The table below gives the distance to the site's neighbours and density of states near the Fermi level of 18 point defects in crystals that contain aluminium, calculated with PBEsol in the unnamed plane-wave code.

| crystal | crystal structure | defect | mean distance to neighbours (Å) | DOS within 0.4 eV of the Fermi level (states/eV per atom) |
|---|---|---|---|---|
| Al2Pt | antifluorite | 25% Zn | 2.580 | 0.35 |
| Ti4NbAl2C3 | R3m | P-doped, cell of 40 atoms | 2.286 | 0.37 |
| Al4CuW | Cmme | Fe-doped, cell of 36 atoms | 2.533 | 0.41 |
| AlNi7 | Fm-3m | Cd-doped, cell of 32 atoms | 2.541 | 1.30 |
| Al5Ni3 | C2/m | 16.7% Fe | 2.638 | 0.51 |
| AlIr | CsCl type | 12.5% Pb | 2.708 | 0.56 |
| ZrAl3 | I4/mmm | 12.5% W | 2.838 | 0.30 |
| AlPd | P2_13 | Ge-doped, cell of 32 atoms | 2.600 | 0.21 |
| La2Al2I | P6_3/mmc | 12.5% S | 3.119 | 0.48 |
| AlCu | C2/m | Ni-doped, cell of 30 atoms | 2.545 | 0.21 |
| AlCuPt2 | P4/mmm | Sn-doped, cell of 32 atoms | 2.752 | 0.22 |
| MnAl | P4/mmm | 10% Ga | 2.628 | 0.59 |
| AlRh | CsCl type | Pt-doped, cell of 32 atoms | 2.610 | 0.39 |
| TiNbAl12W2 | I4/mmm | Ga-doped, cell of 32 atoms | 2.785 | 0.32 |
| ThAl2 | cubic Laves | Ge-doped, cell of 24 atoms | 2.860 | 0.81 |
| Al2Cu | I4/mcm | 25% Ir | 2.546 | 0.38 |
| TiAl4Mo | Amm2 | Zn-doped, cell of 36 atoms | 2.789 | 0.60 |
| AlRu | CsCl type | Cr-doped, cell of 32 atoms | 2.534 | 0.78 |

The largest distance to the site's neighbours in the table belongs to La2Al2I with 12.5% S, at 3.119 Å, and the smallest to P-doped Ti4NbAl2C3, at 2.286 Å. No clear trend links the density of states near the Fermi level to the distance to the site's neighbours in the data shown.